# Minimum direct gaps of selected crystals of space group C2/m

Using PBE within GPAW, we calculated the minimum direct gaps of 9 crystals of space group C2/m. The results are collected in the table. The crystal structures were relaxed beforehand with PBEsol. Unlike the other columns, the mean atomic mass is determined by the formula alone and not by the calculations.

| crystal | mean atomic mass (u) | minimum direct gap (eV) |
|---|---|---|
| Sc2Ga2SiO8 | 30 | 3.29 |
| ZnSiO3 | 28 | 2.90 |
| In2O3 | 56 | 1.02 |
| SnPb3Te2Se2 | 144 | 0.19 |
| Ca2HfPtO6 | 55 | 1.62 |
| In2Si2O7 | 36 | 2.97 |
| KCu3S2 | 49 | 0.57 |
| NaCu3S2 | 46 | 0.41 |
| RbCu3S2 | 57 | 0.55 |

The minimum direct gap generally runs counter to the mean atomic mass, being smaller in crystals whose mean atomic mass is higher. This tendency is not without exceptions. Although In2O3 has the higher mean atomic mass (56 u against 46 u for NaCu3S2), its minimum direct gap of 1.02 eV is larger than that of NaCu3S2, 0.41 eV. For the 3 entries that contain silicon, the mean minimum direct gap amounts to 3.05 eV, as against 0.73 eV for the rest.